## Computed densities for crystals of space group P4/nmm

I calculated the densities of 13 crystals of space group P4/nmm with PBE in VASP 6.6.1, and the table below lists the results. The mean atomic mass is fixed by the formula, so it is not part of the calculated results.

```
crystal,mean atomic mass (u),density (g/cm³)
CsAg2,116.22,5.8
Os2Bi,196.48,17.1
Sn2Sb,119.73,6.5
TbOsB,119.99,11.0
TmOsH,120.06,12.4
CsH2,44.98,3.7
NaScSe2,56.47,4.0
Mg3Zn2O3,31.46,4.6
NiSi2,38.29,4.9
InH,57.91,5.8
AsTe2,110.04,6.2
TlAs2,118.07,6.9
Pb2P,148.46,8.9
```

The density of Os2Bi, 17.1 g/cm³, is the highest density here, while that of CsH2, 3.7 g/cm³, is the lowest density. On the whole the mean atomic mass goes up with the density, with some exceptions.

One exception is Mg3Zn2O3: its density is higher than that of CsH2 (4.6 g/cm³ against 3.7 g/cm³), yet its mean atomic mass is lower (31.46 u against 44.98 u). CsH2 is the less dense of the two even though its atoms are heavier. The reason is that they take up more room, 20.16 Å³ per atom against 11.36 Å³ for Mg3Zn2O3. The same kind of break shows up for NiSi2 and NaScSe2. With 4.9 g/cm³, NiSi2 has a higher density than NaScSe2 with 4.0 g/cm³, but NiSi2 ends up with the lower mean atomic mass, 38.29 u versus 56.47 u. Although the atoms of NaScSe2 are heavier than those of NiSi2, it comes out less dense, because each atom occupies 23.55 Å³ while in NiSi2 it is 12.94 Å³. Averaged over the 3 crystals that contain osmium, the density is 13.5 g/cm³. For the rest it is 5.7 g/cm³.